For 16 crystals of three elements, the table gives the maximum atomic spin moments as calculated with AM05. The calculations were run in VASP 6.6.1. The calculations start from structures that were relaxed earlier with PBEsol. No calculation is involved in the mean atomic mass, which is obtained from the formula.

\begin{tabular}{lrrr}
\hline
crystal & structure & max. spin moment of an atom (μB) & mean atomic mass (u) \\
\hline
Hf3VO8 & C2/m & 0.983 & 59.53 \\
MnNi2Si & Heusler & 3.200 & 50.10 \\
HfFe6Ge6 & P6/mmm & 1.339 & 73.03 \\
Fe6AuPt & P4/mmm & 2.622 & 90.89 \\
CoIrW & Imma & 0.845 & 145.00 \\
VGaO3 & R-3 & 1.792 & 33.73 \\
Ta4CoRu & P4/mmm & 0.153 & 147.30 \\
ScMn3S4 & R-3m & 3.950 & 42.25 \\
Fe2PtIr & P4/mmm & 2.732 & 124.75 \\
MnCoAs & P4/nmm & 2.973 & 62.93 \\
TiMo3C4 & P-6m2 & 0.000 & 47.97 \\
Zr3HfMn8 & P3m1 & 0.797 & 74.31 \\
Fe2CoPt & P4/mmm & 2.599 & 91.43 \\
AlRu2O4 & spinel & 0.495 & 41.87 \\
MnBiO3 & R3c & 3.628 & 62.38 \\
Mn3Co2Ni7 & P2/m & 2.800 & 57.79 \\
\hline
\end{tabular}

The two ends of the maximum atomic spin moment column are ScMn3S4, whose value of 3.950 μB is the largest, and TiMo3C4, whose value of 0.000 μB is the smallest. Knowing the maximum atomic spin moment of a crystal in this set says little about its mean atomic mass. Among the crystals, 6 contain manganese. Their mean maximum atomic spin moment is 2.891 μB, compared with 1.356 μB for the remaining ones.